Bulk modulus and minimum optical phonon frequency in crystals of space group C2

The following table gives bulk modulus and minimum optical phonon frequency for 20 crystals of space group C2. Each value is a calculated one. The method is SevenNet-l3i5, and the program is SevenNet.

```
crystal      bulk modulus (GPa)  min. optical phonon at Γ (cm⁻¹)
HfSn3Se2S6                32.97                               46
Al3BiAs2O12               26.71                               38
MgSi2SnO7                149.70                               90
V2MnNiO7                 107.07                               88
ZnCrSi                   122.62                               59
Ga2NiSe2S2                37.82                               66
YScTi2O7                 125.45                              107
PtSn3Se2S6                34.42                               56
YSc4InN6                 179.81                              135
LaYNb2O8                 110.48                              105
HfTiSi2Ge2               108.61                               99
SiSn3O8                  104.87                               64
Hf2Ta3WC6                283.97                               82
HfTiSi3Ge                125.39                              111
Na4IrRuO6                 92.75                              110
Al3SbAs2O12               27.80                               42
TiWSi2Ge2                169.51                              111
Na2TaNbO6                 67.51                               54
YTiTa2O8                 118.89                               90
YAlSi2O7                 153.45                              103
```

There is a trend between the minimum optical phonon frequency and the bulk modulus. Crystals with a higher minimum optical phonon frequency mostly show a higher bulk modulus. Na4IrRuO6 and Hf2Ta3WC6 break the pattern. The minimum optical phonon frequency is 110 cm⁻¹ for Na4IrRuO6 and 82 cm⁻¹ for Hf2Ta3WC6. The bulk modulus is 92.75 GPa for Na4IrRuO6 and 283.97 GPa for Hf2Ta3WC6, so that of Na4IrRuO6 is lower. Among these crystals, 3 contain selenium. Their mean bulk modulus is 35.07 GPa. For the rest it is 122.03 GPa.